Calculated density, volume per atom and formation energy of crystals that contain indium

This table gives calculated density, volume per atom and formation energy for 11 crystals that contain indium. The calculations used LDA and were run in CP2K 2026.2. No calculation was needed for the mean atomic mass. It is fixed by each formula.

```
crystal,density (g/cm³),volume per atom (Å³),formation energy (eV/atom),mean atomic mass (u)
AlIn2Sb2As (I-4m2),5.337,29.82,-0.1601,95.8
CaIn (I4/mmm),4.936,26.06,-0.5789,77.4
GaIn2As2P (Cm),5.360,24.80,-0.2503,80.0
Ga4InSbAs4 (R3m),5.542,24.42,-0.2382,81.5
GaIn4P5 (Imm2),4.774,23.79,-0.2502,68.4
AlGaIn2As2P2 (Cmm2),4.757,23.48,-0.3190,67.3
AlIn3S4 (I-42m),4.619,22.46,-0.7173,62.5
YAlIn2N4 (P1),5.840,14.27,-0.9485,50.2
AlGa2In9N12 (P31m),6.684,14.16,-0.3697,57.0
Sc6InBiN8 (C2/m),6.246,11.72,-1.6197,44.1
Sc2GaInN4 (C2),6.285,10.91,-1.2281,41.3
```

- The mean atomic mass mostly goes up with the volume per atom.
- Compare CaIn and Ga4InSbAs4. The volume per atom is 26.06 Å³ for CaIn and 24.42 Å³ for Ga4InSbAs4, so CaIn has the larger volume per atom. Still, its mean atomic mass of 77.4 u is lower than the 81.5 u of Ga4InSbAs4.
- Of all entries, AlIn2Sb2As has the largest volume per atom (29.82 Å³) and Sc2GaInN4 the smallest volume per atom (10.91 Å³).
- The mean volume per atom is 12.77 Å³ among the 4 crystals that contain nitrogen and 24.98 Å³ among the others.

Keep in mind that some of these crystals have only been described on paper. The calculations do not tell us whether all of them can be made.